### Calculated lattice parameter a and basal-plane thermal expansion coefficient at 300 K across crystals of the NiAs type

For 19 crystals of the NiAs type, we calculated lattice parameter a and basal-plane thermal expansion coefficient at 300 K with PET-OMAD-S as implemented in UPET 0.3.1, and the results are collected below.

| crystal | a (Å) | basal-plane thermal expansion coefficient at 300 K (×10⁻⁶/K) |
|---|---|---|
| PtPb | 4.30 | 27.94 |
| TiS | 3.21 | 17.27 |
| BaO | 3.76 | 17.25 |
| MoP | 3.16 | 16.35 |
| TiO | 2.73 | 15.66 |
| CdS | 3.81 | 15.42 |
| NiSb | 3.92 | 14.70 |
| RhBi | 4.11 | 13.82 |
| AuSn | 4.33 | 12.19 |
| AlRh | 2.89 | 11.81 |
| CdSe | 3.99 | 11.32 |
| VP | 3.08 | 11.08 |
| NbN | 2.96 | 8.78 |
| PdSb | 4.09 | 8.42 |
| NbC | 3.07 | 6.58 |
| CoSb | 3.83 | 6.17 |
| AlAg | 2.90 | 4.32 |
| GaAs | 3.74 | 2.62 |
| NiS | 3.40 | −13.05 |

Looking at the basal-plane thermal expansion coefficient at 300 K, PtPb sits at the top with 27.94 ×10⁻⁶/K, while NiS is at the bottom with -13.05 ×10⁻⁶/K. For these crystals, the lattice parameter a does not follow the basal-plane thermal expansion coefficient at 300 K in any consistent way.